### Calculated change in volume per atom and distance to the site's neighbours of cadmium-doped crystals

The 15 cadmium-doped crystals in the table were treated with PET-MAD-S 1.6 in UPET 0.3.1, and their change in volume per atom and distance to the site's neighbours are given as calculated.

```json
[
  {"crystal": "CaSeO4", "crystal structure": "I4_1/a", "defect": "Cd-doped, cell of 24 atoms", "change in volume (%)": -1.0, "mean distance to neighbours (Å)": 2.45},
  {"crystal": "ScInCu2", "crystal structure": "Heusler", "defect": "Cd-doped, cell of 32 atoms", "change in volume (%)": -0.1, "mean distance to neighbours (Å)": 2.74},
  {"crystal": "AlAgS2", "crystal structure": "P3m1", "defect": "Cd-doped, cell of 36 atoms", "change in volume (%)": 0.6, "mean distance to neighbours (Å)": 2.58},
  {"crystal": "Sc6In2CN", "crystal structure": "Fm-3m", "defect": "Cd-doped, cell of 40 atoms", "change in volume (%)": -0.1, "mean distance to neighbours (Å)": 3.16},
  {"crystal": "AlGaIn2As4", "crystal structure": "Pmm2", "defect": "Cd-doped, cell of 32 atoms", "change in volume (%)": 1.0, "mean distance to neighbours (Å)": 2.62},
  {"crystal": "PbTe", "crystal structure": "rock salt", "defect": "Cd-doped, cell of 32 atoms", "change in volume (%)": -1.3, "mean distance to neighbours (Å)": 3.17},
  {"crystal": "Li", "crystal structure": "hcp", "defect": "Cd-doped, cell of 48 atoms", "change in volume (%)": -1.7, "mean distance to neighbours (Å)": 2.99},
  {"crystal": "InPd", "crystal structure": "R-3m", "defect": "Cd-doped, cell of 32 atoms", "change in volume (%)": -0.3, "mean distance to neighbours (Å)": 2.98},
  {"crystal": "GaInBi2O6", "crystal structure": "R3", "defect": "Cd-doped, cell of 30 atoms", "change in volume (%)": -2.3, "mean distance to neighbours (Å)": 2.19},
  {"crystal": "LuAg", "crystal structure": "CsCl type", "defect": "Cd-doped, cell of 32 atoms", "change in volume (%)": 0.6, "mean distance to neighbours (Å)": 3.11},
  {"crystal": "Sc4AlN5", "crystal structure": "I4/m", "defect": "Cd-doped, cell of 30 atoms", "change in volume (%)": 1.1, "mean distance to neighbours (Å)": 2.33},
  {"crystal": "Al4CuPt3", "crystal structure": "R3", "defect": "Cd-doped, cell of 32 atoms", "change in volume (%)": 1.9, "mean distance to neighbours (Å)": 2.75},
  {"crystal": "Ga3In2As5", "crystal structure": "R3m", "defect": "Cd-doped, cell of 30 atoms", "change in volume (%)": -0.4, "mean distance to neighbours (Å)": 2.58},
  {"crystal": "KZrCuS3", "crystal structure": "Cmcm", "defect": "Cd-doped, cell of 36 atoms", "change in volume (%)": 1.8, "mean distance to neighbours (Å)": 2.46},
  {"crystal": "Li7Pb2", "crystal structure": "Cmmm", "defect": "Cd-doped, cell of 36 atoms", "change in volume (%)": -0.3, "mean distance to neighbours (Å)": 3.08}
]
```

Knowing the change in volume per atom of a crystal in this set says little about its distance to the site's neighbours.